Crystals that contain indium: formation energy, minimum direct gap and volume per atom

The formation energy, minimum direct gap and volume per atom of 16 crystals that contain indium were computed with LDA in CP2K. The table collects the results.

```
crystal            formation energy (eV/atom)  minimum direct gap (eV)  volume per atom (Å³)
GaInS2 (P3m1)                          -0.672                      0.8                22.656
InTe (P6_3/mmc)                        -0.316                      0.3                34.504
Al3In2BN6 (Cm)                         -0.997                      1.8                10.911
ScAlInN3 (Imm2)                        -1.219                      2.1                10.542
Sc2AlIn3N6 (P2/m)                      -0.981                      1.3                11.219
In2HgTe4 (I-4)                         -0.286                      0.5                33.766
Al2In2BN5 (R3m)                        -0.722                      0.9                11.259
In2NCl (Pmn2_1)                        -0.356                      1.0                20.746
Al3GaIn2N6 (Cm)                        -1.047                      1.8                11.873
In8Se7S (Pm)                           -0.510                      0.3                27.814
GaInP2 (R3m)                           -0.178                      0.4                22.295
In4TeSe2S (R3m)                        -0.462                      0.2                28.744
Ga3In5Se8 (P3m1)                       -0.499                      0.2                26.450
Al2GaInP4 (Cm)                         -0.460                      1.7                21.059
InAlN2 (Pmn2_1)                        -0.924                      1.2                12.486
GaIn4BP6 (Cm)                          -0.116                      0.4                21.407
```

GaIn4BP6 has the highest formation energy, at -0.116 eV/atom, and ScAlInN3 the lowest, at -1.219 eV/atom. Where the formation energy is higher, the volume per atom is usually larger too. Compare GaIn4BP6 and In4TeSe2S. The formation energy is -0.116 eV/atom for GaIn4BP6 and -0.462 eV/atom for In4TeSe2S. The volume per atom of GaIn4BP6, 21.407 Å³, is nevertheless smaller than that of In4TeSe2S, 28.744 Å³. The 7 crystals that contain aluminium have a mean formation energy of -0.907 eV/atom. The others have a mean of -0.377 eV/atom.

Densities from LDA are usually slightly too high, because the volumes it gives are slightly smaller than measured. Whether every crystal here can be made is not shown by calculations of this kind. Some of them exist only on paper.